Computed substitution energy and density of states near the Fermi level for point defects in crystals that contain tantalum

The table below lists the substitution energy and density of states near the Fermi level of 13 point defects in crystals that contain tantalum, all calculated with PBEsol in GPAW 26.7.0.

| crystal | crystal structure | defect | substitution energy (eV) | DOS within 0.4 eV of the Fermi level (states/eV per atom) |
|---|---|---|---|---|
| Ti2TaNbRu4 | R-3m | Zr-doped, cell of 32 atoms | -0.887 | 1.0 |
| TaTeF2 | P4/mmm | Br-doped, cell of 32 atoms | -0.772 | 0.6 |
| CaTaFe4 | F-43m | Hf-doped, cell of 24 atoms | -0.661 | 0.8 |
| TaNbC2 | P-6m2 | Mo-doped, cell of 36 atoms | 0.056 | 0.7 |
| TaW | P2/m | V-doped, cell of 32 atoms | 0.107 | 0.7 |
| YTaBe2Si2 | P-3m1 | Lu-doped, cell of 24 atoms | 0.196 | 0.2 |
| TaNb2N3 | P-6m2 | V-doped, cell of 24 atoms | 0.285 | 0.1 |
| Ti7TaSi8 | Pmmm | Nb-doped, cell of 32 atoms | 0.384 | 0.6 |
| Ta2Nb2C3 | R3m | V-doped, cell of 28 atoms | 0.397 | 0.4 |
| TaNb2CN2 | P-6m2 | Mo-doped, cell of 24 atoms | 0.414 | 0.3 |
| TiTaSi4 | F222 | As-doped, cell of 36 atoms | 0.472 | 0.3 |
| ScTaC2 | R-3m | W-doped, cell of 28 atoms | 1.026 | 0.2 |
| TaMo3N4 | P-6m2 | Bi-doped, cell of 32 atoms | 7.629 | 0.4 |

There is a general tendency for the substitution energy to be lower in crystals whose density of states near the Fermi level is higher. Exceptions exist. Take Bi-doped TaMo3N4: its density of states near the Fermi level, 0.4 states/eV per atom, is higher than that of V-doped TaNb2N3, 0.1 states/eV per atom. Yet its substitution energy, 7.629 eV, is higher than that of V-doped TaNb2N3, 0.285 eV. V-doped Ta2Nb2C3 also breaks the pattern relative to Lu-doped YTaBe2Si2. With 0.4 states/eV per atom, its density of states near the Fermi level is higher than the 0.2 states/eV per atom of Lu-doped YTaBe2Si2, while its substitution energy is higher, at 0.397 eV compared with 0.196 eV. The 3 crystals that contain nitrogen have a mean substitution energy of 2.776 eV. The rest average 0.032 eV. These are neutral defects, and each energy assumes atoms are exchanged with the pure elements.